The band gaps given here for 9 crystals that contain sulfur were obtained by calculation, using G0W0@PBE as implemented in VASP. All crystal structures in this set come from an earlier relaxation with PBEsol. Unlike the other columns, the mean atomic mass was not calculated but taken from the formula of each crystal.

| crystal | structure | mean atomic mass (u) | band gap (eV) |
|---|---|---|---|
| KLiS2 | P6_3/mmc | 27.54 | 2.7 |
| TlBiS2 | R-3m | 119.37 | 0.5 |
| Ge2TeS | R3m | 76.23 | 0.3 |
| PbS | zinc blende | 119.63 | 1.1 |
| TeSO6 | R-3 | 31.96 | 2.7 |
| SrMgS2 | R-3m | 44.01 | 3.9 |
| Li4SeS | P4/mmm | 23.13 | 4.5 |
| CdS | NiAs type | 72.23 | 1.4 |
| AlInS3 | R3c | 47.60 | 2.6 |

Of all crystals in the table, Li4SeS has the largest band gap (4.5 eV) and Ge2TeS the smallest (0.3 eV). As a general tendency, the mean atomic mass is lower where the band gap is larger. Compare PbS with Ge2TeS. Although PbS has the larger band gap (1.1 eV, against 0.3 eV for Ge2TeS), its mean atomic mass of 119.63 u is higher than the 76.23 u of Ge2TeS.